A table of band gaps for crystals of space group P2/m

Take 6 crystals of space group P2/m. Their band gaps were worked out with PW91 in FLEUR MaX-R8.1, and that is what the table shows. The crystal structures were relaxed beforehand with PBE+D3(BJ), and these calculations start from those structures. The mean atomic mass column is different from the others, since it comes straight from the formula rather than from any calculation.

| crystal | mean atomic mass (u) | band gap (eV) |
|---|---|---|
| ZrHfS4 | 66.3 | 0.696 |
| HfPtS4 | 83.6 | 0.663 |
| Bi4Se3S3 | 116.9 | 0.338 |
| TiPtS4 | 61.9 | 0.245 |
| TiSnSe2S2 | 64.8 | 0.000 |
| ZrSnSe4 | 87.6 | 0.000 |

Of the crystals here, 3 contain selenium. Their mean band gap is 0.113 eV, against 0.535 eV for the others. Knowing the band gap of a crystal here doesn't tell you much about its mean atomic mass, since the two aren't related in any obvious way.